**Computed gap between filled and empty levels and maximum shift of a host atom for point defects in crystals that contain platinum**

For 9 point defects in crystals that contain platinum, the gap between filled and empty levels and maximum shift of a host atom were calculated with PBE+D3(BJ) using VASP 6.6.1, and the results are collected below.

| crystal | crystal structure | defect | gap between filled and empty levels (eV) | max. shift of a host atom (Å) |
|---|---|---|---|---|
| PtSnSe2S2 | P3m1 | Se-on-Sn antisite, cell of 24 atoms | 0.15 | 0.0 |
| PtSnSeS3 | P3m1 | Sn vacancy, cell of 23 atoms | 0.77 | 1.7 |
| HfPtSe2S2 | Pm | Pt-on-Hf antisite, cell of 24 atoms | 0.46 | 0.3 |
| PtSeS | P3m1 | H interstitial, cell of 25 atoms | 0.00 | 0.6 |
| PtSn3S8 | C2/m | Pt-on-Sn antisite (site 1 of 2), cell of 24 atoms | 1.02 | 0.2 |
| Hf2Pt2SeS7 | Cm | Hf interstitial, cell of 25 atoms | 0.26 | 1.8 |
| PtSnS4 | P3m1 | Pt interstitial, cell of 25 atoms | 0.24 | 0.5 |
| HfPtS4 | P2/m | Hf vacancy, +1.6% biaxial strain in the (100) plane, cell of 23 atoms | 0.00 | 0.8 |
| PtSn3Se8 | P2/m | Li interstitial, cell of 25 atoms | 0.00 | 0.2 |

The table shows no clear relation between maximum shift of a host atom and gap between filled and empty levels.